### Effective electron mass and band gap of crystals with the rock-salt structure

This page collects calculated effective electron mass and band gap for 10 crystals with the rock-salt structure. The calculations used PW91 in FLEUR MaX-R8.1. Structure relaxation was done separately, with PBEsol. The mean atomic mass is not a calculated result. It follows from the formula.

```json
[
  {"crystal": "PbTe", "mean atomic mass (u)": 167.4, "electron mass (mₑ)": 0.129, "band gap (eV)": 0.708},
  {"crystal": "CsI", "mean atomic mass (u)": 129.9, "electron mass (mₑ)": 0.345, "band gap (eV)": 4.066},
  {"crystal": "CsBr", "mean atomic mass (u)": 106.4, "electron mass (mₑ)": 0.373, "band gap (eV)": 4.503},
  {"crystal": "CsCl", "mean atomic mass (u)": 84.2, "electron mass (mₑ)": 0.410, "band gap (eV)": 5.068},
  {"crystal": "CsF", "mean atomic mass (u)": 76.0, "electron mass (mₑ)": 0.408, "band gap (eV)": 5.627},
  {"crystal": "RbCl", "mean atomic mass (u)": 60.5, "electron mass (mₑ)": 0.426, "band gap (eV)": 5.079},
  {"crystal": "SrS", "mean atomic mass (u)": 59.8, "electron mass (mₑ)": 0.412, "band gap (eV)": 2.426},
  {"crystal": "KCl", "mean atomic mass (u)": 37.3, "electron mass (mₑ)": 0.446, "band gap (eV)": 5.284},
  {"crystal": "NaCl", "mean atomic mass (u)": 29.2, "electron mass (mₑ)": 0.400, "band gap (eV)": 5.182},
  {"crystal": "LiCl", "mean atomic mass (u)": 21.2, "electron mass (mₑ)": 0.472, "band gap (eV)": 6.545}
]
```

Crystals with a higher mean atomic mass mostly have a smaller effective electron mass. The tendency does not hold for RbCl compared with NaCl. RbCl has the higher mean atomic mass, 60.5 u against 29.2 u. Its effective electron mass of 0.426 mₑ is still larger than the 0.400 mₑ of NaCl. One element moves down its group in LiCl 0.472 mₑ, NaCl 0.400 mₑ, KCl 0.446 mₑ, RbCl 0.426 mₑ, CsCl 0.410 mₑ. The effective electron mass does not follow this in a single direction.